# Films with (101) faces that contain oxygen and their calculated minimum direct gap and ionisation energy

The following table summarizes the minimum direct gap and ionisation energy of 6 films with (101) faces that contain oxygen, as calculated with the unnamed code at the r2SCAN+rVV10 level.

```
crystal	crystal structure	film	minimum direct gap (eV)	ionisation energy (eV)
YVO4(101)	I4_1/a	4.6 Å	4.0	7.258
Ba3Lu2O6(101)	I4/mmm	4.2 Å	3.0	4.230
HfGeO4(101)	I4_1/a	4.4 Å	4.2	7.342
ZrSiO4(101)	I4_1/a	12.9 Å	4.1	6.095
BeO(101)	P4_2/mnm	11.6 Å	6.2	7.511
Ba3Sc2O6(101)	I4/mmm	8.1 Å	3.2	4.410
```

- A larger minimum direct gap is generally accompanied by a higher ionisation energy, although the trend is not strict.
- Contrary to this tendency, ZrSiO4(101) has a larger minimum direct gap than YVO4(101) (4.1 eV against 4.0 eV), while its ionisation energy is lower (6.095 eV against 7.258 eV).
- Of all entries, BeO(101) shows the highest ionisation energy (7.511 eV) and Ba3Lu2O6(101) the lowest (4.230 eV).